Effective hole mass and minimum direct gap for a set of crystals of two elements

Here you will find 6 crystals of two elements with their effective hole mass and minimum direct gap, each value calculated using PBEsol as implemented in FLEUR. Be aware that the structures were not relaxed with the same method. The relaxation was done earlier with PBE+D3(BJ).

```
crystal          hole mass (mₑ)  minimum direct gap (eV)
HgS (P3_221)              1.028                      1.3
WSe2 (P6_3/mmc)           0.833                      1.6
MoS2 (P6_3/mmc)           0.709                      1.7
Sc2Se3 (R-3m)             0.666                      1.7
MoS2 (R3m)                0.671                      1.8
HgTe (P3_221)             0.944                      0.6
```

The effective hole mass mostly runs against the minimum direct gap. Crystals whose minimum direct gap is larger generally show a smaller effective hole mass. There are exceptions, HgS among them. Its minimum direct gap (1.3 eV) is larger than that of HgTe (0.6 eV), while its effective hole mass (1.028 mₑ) is larger than that of HgTe (0.944 mₑ).